Each of the 14 crystals of space group P4mm that contain selenium below appears with its formation energy and volume per atom, computed with rVV10 in the unnamed code.

| crystal | formation energy (eV/atom) | volume per atom (Å³) |
|---|---|---|
| Mn2SeS | -0.55 | 20.9 |
| Cd4TeSeS2 | -0.47 | 25.4 |
| MgGeSe2 | -0.43 | 26.3 |
| Cd3SnTeSe3 | -0.42 | 26.5 |
| Cd2TeSe | -0.36 | 28.4 |
| MgCd3Sn2Se6 | -0.32 | 28.6 |
| CdPbSe2 | -0.31 | 29.0 |
| CdSnSe2 | -0.25 | 28.6 |
| GePbSe2 | -0.22 | 27.6 |
| GeSnSe2 | -0.18 | 27.4 |
| ZnGeSe2 | -0.09 | 25.0 |
| PtGeSe2 | -0.03 | 23.1 |
| NiGeSe2 | 0.00 | 22.1 |
| CuGeSe2 | 0.00 | 23.2 |

Between formation energy and volume per atom, the table shows no evident trend. Averaged over the 6 crystals that contain cadmium, the volume per atom is 27.8 Å³, compared with 24.4 Å³ for the rest. Of all entries, CdPbSe2 has the largest volume per atom (29.0 Å³) and Mn2SeS the smallest (20.9 Å³).